### Band gap, formation energy and lattice parameter a of crystals of space group P3m1 that contain hydrogen

Here 8 crystals of space group P3m1 that contain hydrogen appear with their band gap, formation energy and lattice parameter a, each computed with PBE using CP2K 2026.2.

```
crystal  band gap (eV)  formation energy (eV/atom)   a (Å)
BaGaGeH            0.0                      -0.509  4.3992
BaAlGeH            0.7                      -0.525  4.3827
SrAlGeH            0.7                      -0.504  4.2756
SrGaGeH            0.3                      -0.474  4.2755
AlGePbH            0.0                       0.159  4.2681
SrGaSiH            0.6                      -0.408  4.1991
CaGaGeH            0.4                      -0.419  4.1711
GaCdGeH            0.0                       0.251  4.0280
```

A larger lattice parameter a tends to go with a lower formation energy. AlGePbH and CaGaGeH go against this tendency: AlGePbH has the larger lattice parameter a (4.2681 Å against 4.1711 Å), yet its formation energy is higher (0.159 eV/atom against -0.419 eV/atom). Of all entries, BaGaGeH reaches the largest lattice parameter a (4.3992 Å), while GaCdGeH stays at the smallest (4.0280 Å). The lattice parameter a barely separates SrGaGeH (4.2755 Å) from AlGePbH (4.2681 Å), while the formation energy does: -0.474 eV/atom against 0.159 eV/atom. As is usual for PBE, the calculated band gaps are likely smaller than the measured ones.